# Crystals that contain sulfur: density and band gap

We calculated the density and band gap of 11 crystals that contain sulfur with PBEsol, using VASP 6.6.1, and collected the results in the table below. The mean atomic mass needs no calculation of this kind, since the formula fixes it.

<table>
<tr><th>crystal</th><th>structure</th><th>density (g/cm³)</th><th>band gap (eV)</th><th>mean atomic mass (u)</th></tr>
<tr><td>HgPb2S3</td><td>Immm</td><td>8.2</td><td>0.00</td><td>118.5</td></tr>
<tr><td>GaAuTeS</td><td>Aem2</td><td>7.1</td><td>0.00</td><td>106.6</td></tr>
<tr><td>ZrPtTe2S2</td><td>Cm</td><td>7.1</td><td>0.00</td><td>100.9</td></tr>
<tr><td>Cd5SeS4</td><td>I-4m2</td><td>5.0</td><td>0.84</td><td>76.9</td></tr>
<tr><td>MgCu5Se3S3</td><td>P3m1</td><td>4.9</td><td>0.00</td><td>56.3</td></tr>
<tr><td>Na2TaNbS6</td><td>R3</td><td>4.1</td><td>0.81</td><td>51.2</td></tr>
<tr><td>Sc3MnS4</td><td>Pm-3m</td><td>3.9</td><td>0.00</td><td>39.8</td></tr>
<tr><td>LaSc3S6</td><td>Imm2</td><td>3.6</td><td>0.92</td><td>46.6</td></tr>
<tr><td>KScTeS</td><td>Pmm2</td><td>2.8</td><td>1.09</td><td>60.9</td></tr>
<tr><td>MgAl2S4</td><td>Pnma</td><td>2.6</td><td>2.95</td><td>29.5</td></tr>
<tr><td>Mg3Al2S6</td><td>R3</td><td>2.1</td><td>2.93</td><td>29.0</td></tr>
</table>

As a rule of thumb for this table, the higher the density, the smaller the band gap, although the trend is not strict. One exception is Cd5SeS4 compared with Sc3MnS4: Cd5SeS4 has the higher density of the two (5.0 g/cm³ against 3.9 g/cm³), yet its band gap is larger (0.84 eV against 0.00 eV). Among the 3 crystals that contain magnesium, the mean band gap comes to 1.96 eV. The other crystals reach a mean of 0.46 eV.